The table below lists the volume per atom and density of 7 crystals of four elements, calculated with r2SCAN in VASP. The mean atomic mass column is derived from the formula of each crystal, not calculated. These results say nothing about whether each crystal can be made, and some of the crystals are known only from calculations.

| crystal | volume per atom (Å³) | mean atomic mass (u) | density (g/cm³) |
|---|---|---|---|
| Sr2NbAlO6 (P4/mmm) | 12.0 | 39.1 | 5.392 |
| InAg3Au3Sn (P-6m2) | 18.7 | 143.5 | 12.728 |
| CaHgBiF (P4/nmm) | 23.2 | 117.2 | 8.384 |
| Hf2TiVO8 (Cm) | 13.1 | 48.6 | 6.173 |
| Zr2V2SeS7 (Cm) | 21.4 | 49.0 | 3.806 |
| MgAlGaO4 (Imma) | 9.9 | 26.4 | 4.428 |
| Al2GaIn5Se8 (C2) | 26.9 | 83.1 | 5.138 |

A larger volume per atom mostly goes with a higher mean atomic mass in this table. The trend does not hold for every pair. Al2GaIn5Se8 has the larger volume per atom (26.9 Å³ against 18.7 Å³), yet its mean atomic mass is lower than that of InAg3Au3Sn (83.1 u against 143.5 u). The volume per atom is largest for Al2GaIn5Se8 and smallest for MgAlGaO4, at 26.9 Å³ and 9.9 Å³ respectively. The mean volume per atom is 11.7 Å³ over the 3 crystals that contain oxygen and 22.5 Å³ over the rest.